**Calculated density, maximum zone-centre phonon frequency without LO shift, volume per atom and transverse speed of sound for crystals that contain gallium**

Calculations with SevenNet-l3i5 in SevenNet were carried out for 10 crystals that contain gallium, and the resulting density, maximum zone-centre phonon frequency without LO shift, volume per atom and transverse speed of sound are collected in the table.

```
crystal     structure  density (g/cm³)  max. phonon at Γ, no LO shift (cm⁻¹)  volume per atom (Å³)  transverse speed of sound (km/s)
GaBiTeO6         P312            6.981                                 667.2                 13.27                             2.848
Ga3In2N5           C2            6.316                                 604.1                 13.38                             3.314
GaIn3As2N2        R3m            5.957                                 518.2                 20.63                             1.888
Ga4InSb5           Cm            5.383                                 181.4                 30.93                             1.741
AlGa5SbN5          Cm            5.307                                 779.3                 14.79                             2.203
Ga6InSb5P2        R3m            5.191                                 330.6                 27.51                             1.947
YGaN2            P3m1            5.111                                 595.6                 15.16                             2.479
Ga2In2SbP3         Cm            4.721                                 322.9                 25.67                             2.544
ScAlGa2O6          Cm            4.523                                 745.6                 11.28                             3.930
BaGa2Si2O8        P-3            3.745                                1102.6                 15.72                             2.894
```

In terms of transverse speed of sound, ScAlGa2O6 comes out on top with 3.930 km/s, and Ga4InSb5 at the bottom with 1.741 km/s. A larger volume per atom mostly goes together with a lower transverse speed of sound in this table. An exception is found for Ga2In2SbP3 and AlGa5SbN5: Ga2In2SbP3 has the larger volume per atom of the two (25.67 Å³ against 14.79 Å³), yet its transverse speed of sound is higher (2.544 km/s against 2.203 km/s). Averaged over the 3 crystals that contain oxygen, the transverse speed of sound comes to 3.224 km/s, while the other crystals give a mean of 2.302 km/s.